Density and mean nearest-neighbour distance across crystals that contain bismuth

For 8 crystals that contain bismuth, PBE+D3(BJ) calculations in VASP 6.6.1 yield the density and mean nearest-neighbour distance shown in the table. Unlike the other columns, the mean atomic mass follows from the formula rather than from the calculations.

```
crystal,mean atomic mass (u),density (g/cm³),mean nearest-neighbour distance (Å)
GaBiO3 (R3c),65.3,8.86,2.0284
Bi2Se2O (P4/nmm),118.4,8.25,2.5920
ZnBi2Se4 (R-3m),114.2,7.49,2.7795
BiSbTe2 (P3m1),146.5,7.39,3.0501
YBiTe2 (P3m1),138.3,7.08,3.0528
BiSbSe3 (P2/m),113.5,6.94,2.8511
BiP (wurtzite),120.0,6.51,2.7222
Bi2SeS2 (P-3m1),112.2,5.62,2.6922
```

A larger mean nearest-neighbour distance usually goes with a higher mean atomic mass in this set. One exception is BiSbSe3 compared with Bi2Se2O. Its mean nearest-neighbour distance is larger (2.8511 Å against 2.5920 Å), while its mean atomic mass is lower (113.5 u against 118.4 u). YBiTe2 tops the table in mean nearest-neighbour distance with 3.0528 Å. GaBiO3 sits at the bottom with 2.0284 Å.